## Overview of density, lattice parameter c, mean nearest-neighbour distance and lattice parameter b for crystals of space group P2 that contain silicon

I've put the density, lattice parameter c, mean nearest-neighbour distance and lattice parameter b of 8 crystals of space group P2 that contain silicon into the table below. The figures come from SCAN calculations run in VASP.

```json
[
  {"crystal": "ZrSiGeO6", "density (g/cm³)": 2.9, "c (Å)": 5.651, "mean nearest-neighbour distance (Å)": 1.695, "b (Å)": 6.1292},
  {"crystal": "HfSiGeO6", "density (g/cm³)": 3.9, "c (Å)": 5.595, "mean nearest-neighbour distance (Å)": 1.691, "b (Å)": 6.0853},
  {"crystal": "SiGePbO6", "density (g/cm³)": 4.2, "c (Å)": 5.511, "mean nearest-neighbour distance (Å)": 1.708, "b (Å)": 6.0017},
  {"crystal": "ZrTaNbSi6", "density (g/cm³)": 6.6, "c (Å)": 4.834, "mean nearest-neighbour distance (Å)": 2.582, "b (Å)": 6.6507},
  {"crystal": "ZrTiTaSi6", "density (g/cm³)": 6.0, "c (Å)": 4.819, "mean nearest-neighbour distance (Å)": 2.579, "b (Å)": 6.6535},
  {"crystal": "ZrTaMoSi6", "density (g/cm³)": 6.8, "c (Å)": 4.801, "mean nearest-neighbour distance (Å)": 2.552, "b (Å)": 6.5690},
  {"crystal": "ZrTaVSi6", "density (g/cm³)": 6.3, "c (Å)": 4.784, "mean nearest-neighbour distance (Å)": 2.531, "b (Å)": 6.5564},
  {"crystal": "TiTaVSi6", "density (g/cm³)": 6.1, "c (Å)": 4.682, "mean nearest-neighbour distance (Å)": 2.509, "b (Å)": 6.4570}
]
```

Of all the crystals here, ZrTaMoSi6 has the highest density (6.8 g/cm³) and ZrSiGeO6 the lowest (2.9 g/cm³). In most cases a higher density goes with a larger mean nearest-neighbour distance, although there are exceptions. The trend breaks down for ZrTaVSi6 and ZrTiTaSi6. Although ZrTaVSi6 has the higher density of the two (6.3 g/cm³ and 6.0 g/cm³), its mean nearest-neighbour distance is smaller than that of ZrTiTaSi6 (2.531 Å and 2.579 Å).